# A table of longitudinal speed of sound, effective hole mass and estimated Vickers hardness for crystals that contain tin

We calculated the longitudinal speed of sound, effective hole mass and estimated Vickers hardness of 6 crystals that contain tin with GFN1-xTB, using tblite, and collect the results here.

\begin{tabular}{lrrrr}
\hline
crystal & structure & longitudinal speed of sound (km/s) & hole mass (mₑ) & estimated Vickers hardness (GPa) \\
\hline
Si3SnC4 & Cm & 8.81 & 1.251 & 17.3 \\
Si5SnN8 & Pm & 8.02 & 2.170 & 11.1 \\
Si11Sn & Cm & 7.30 & 0.255 & 6.4 \\
Si5Ge6Sn & C2 & 5.53 & 0.171 & 5.5 \\
Si5Ge6Sn & Pm & 5.47 & 0.159 & 5.3 \\
Si4Ge5Sn & Cm & 5.44 & 0.164 & 5.4 \\
\hline
\end{tabular}

The longitudinal speed of sound is highest for Si3SnC4, with 8.81 km/s, and lowest for Si4Ge5Sn, with 5.44 km/s. As a rule, the estimated Vickers hardness is higher where the longitudinal speed of sound is higher, with some exceptions. Compare Si5Ge6Sn (Pm) and Si4Ge5Sn. The longitudinal speed of sound is higher for Si5Ge6Sn (Pm) (5.47 km/s against 5.44 km/s), but the estimated Vickers hardness of Si5Ge6Sn (Pm) is lower (5.3 GPa against 5.4 GPa), contrary to the trend. The 3 crystals that contain germanium have a mean longitudinal speed of sound of 5.48 km/s, and the others one of 8.04 km/s.